## Computed mean nearest-neighbour distance and formation energy of crystals of two elements

Below are 8 crystals of two elements. Their mean nearest-neighbour distance and formation energy come from BEEF-vdW calculations carried out in VASP 6.6.1. The formula alone fixes the mean atomic mass, so this column is not a calculated result.

```
crystal    structure  mean nearest-neighbour distance (Å)  formation energy (eV/atom)  mean atomic mass (u)
V2O5            C2/c                               1.7052                     -2.2419                 25.98
Al2O3         I4/mmm                               1.7799                     -2.9861                 20.39
MnN      zinc blende                               1.8515                     -0.2406                 34.47
HfO2          P2_1/c                               2.0786                     -3.5929                 70.16
VCo2            Immm                               2.5074                     -0.0528                 56.27
Ti3Pd          Pm-3n                               2.6116                     -0.2981                 62.51
AlCu3     Cu3Au type                               2.6235                     -0.1663                 54.41
In2Co         P4/mmm                               2.7055                      0.0769                 96.19
```

The highest formation energy belongs to In2Co, at 0.0769 eV/atom. The lowest belongs to HfO2, at -3.5929 eV/atom. A higher formation energy tends to go with a larger mean nearest-neighbour distance in this table. For V2O5 and HfO2, the formation energy is -2.2419 eV/atom and -3.5929 eV/atom, and the mean nearest-neighbour distance is 1.7052 Å and 2.0786 Å. Here the crystal with the higher formation energy has the smaller mean nearest-neighbour distance, against the tendency.